We consider 10 crystals of space group P2_1/m that contain nitrogen. Their transverse speed of sound, lattice parameter c and lattice parameter b, given in the table, are results of PBEsol calculations carried out in the unnamed code.

| crystal | transverse speed of sound (km/s) | c (Å) | b (Å) |
|---|---|---|---|
| YSc2N3 | 5.4 | 7.967 | 3.25 |
| Si2GeN4 | 5.1 | 7.774 | 2.97 |
| YAl2N3 | 4.8 | 7.500 | 3.05 |
| Nb4CN | 3.8 | 10.782 | 3.11 |
| SiGeSnN4 | 3.5 | 8.198 | 3.12 |
| Ge2SnN4 | 3.1 | 8.338 | 3.19 |
| SiSn2N4 | 2.9 | 8.437 | 3.23 |
| GeSn2N4 | 2.7 | 8.609 | 3.31 |
| Th2BrN2Cl | 2.3 | 8.119 | 4.06 |
| Ba2ZnAsN | 2.1 | 9.039 | 4.15 |

The transverse speed of sound ranges from 2.1 km/s for Ba2ZnAsN to 5.4 km/s for YSc2N3. On the whole, crystals with a higher transverse speed of sound have a smaller lattice parameter b. Consider, as a counterexample, YSc2N3 and Nb4CN. The transverse speed of sound is 5.4 km/s for YSc2N3 and 3.8 km/s for Nb4CN, whereas the lattice parameter b is 3.25 Å and 3.11 Å, so the lattice parameter b of YSc2N3 is larger despite its higher transverse speed of sound. Calculations of this kind leave open whether every one of these crystals can be made, and some of them exist only on paper.